# Calculated ionisation energy, electron affinity and minimum direct gap of films with (110) faces

Here we collect 12 films with (110) faces. For each one the table gives the ionisation energy, electron affinity and minimum direct gap, calculated with PBE+D4 using CP2K. Before running these calculations, we relaxed all structures with PBE.

```
crystal,crystal structure,film,ionisation energy (eV),electron affinity (eV),minimum direct gap (eV)
BaO(110),rock salt,7.9 Å,2.72,1.1,1.81
NaC(110),I4_1/acd,7.2 Å,4.97,1.6,3.35
BaSrCl2F2(110),Imma,4.3 Å,7.53,2.0,5.59
AlHO2(110),Pnma,6.9 Å,5.90,2.8,3.44
AlN(110),rock salt,7.2 Å,4.63,3.9,0.75
InCuSe2(110),I-42d,4.2 Å,5.24,4.0,1.19
AlAs(110),zinc blende,16.2 Å,5.38,4.3,1.63
CuInS2(110),I-42d,7.9 Å,5.06,4.4,0.68
InAs(110),zinc blende,6.5 Å,4.93,4.4,0.86
InN(110),zinc blende,10.7 Å,5.21,4.8,0.43
ZnO(110),zinc blende,9.8 Å,6.02,4.9,1.16
ZnHgO2(110),Cmmm,6.1 Å,5.53,5.3,0.19
```

The largest minimum direct gap in the table belongs to BaSrCl2F2(110) (5.59 eV). The smallest minimum direct gap belongs to ZnHgO2(110) (0.19 eV). Crystals with a larger electron affinity tend to have a smaller minimum direct gap, though not in every case. Not every pair follows this. For ZnO(110) the electron affinity is 4.9 eV and the minimum direct gap is 1.16 eV. For CuInS2(110) they are 4.4 eV and 0.68 eV. So the larger electron affinity here comes with the larger minimum direct gap. BaSrCl2F2(110) is also an exception when compared with BaO(110). Its electron affinity is larger, 2.0 eV compared with 1.1 eV, while its minimum direct gap is larger, 5.59 eV compared with 1.81 eV. Taking only the 4 crystals that contain indium, the mean minimum direct gap comes to 0.79 eV. The rest of the table gives 2.24 eV.